The data set covers 7 films that contain tellurium. For each of them it gives the band gap and electron affinity, calculated with PBE+D4 using VASP. These calculations start from structures that had already been relaxed with PBEsol.

| crystal | crystal structure | film | band gap (eV) | electron affinity (eV) |
|---|---|---|---|---|
| BiSb3Te5Se(010) | Cm | 8.5 Å | 0.776 | 3.980 |
| MgZn2Te3(100) | – | 11 Å, Te at the surface | 2.006 | 3.328 |
| Mg5Zn10Te9Se6(100) | – | 11 Å, Se at the surface | 1.611 | 3.807 |
| MgCdTe2(11-20) | P3m1 | 6.9 Å | 2.230 | 3.357 |
| Hg2TeSe(110) | Pmc2_1 | 7.7 Å | 0.639 | 4.391 |
| BaAl2Te4(100) | I422 | 16.9 Å | 1.697 | 3.670 |
| Bi2TeO2(101) | I4/mmm | 11.4 Å | 0.628 | 3.267 |

Knowing the electron affinity of a crystal here says little about its band gap. At the top end of the electron affinity range stands Hg2TeSe(110) with 4.391 eV. The bottom end is Bi2TeO2(101) with 3.267 eV.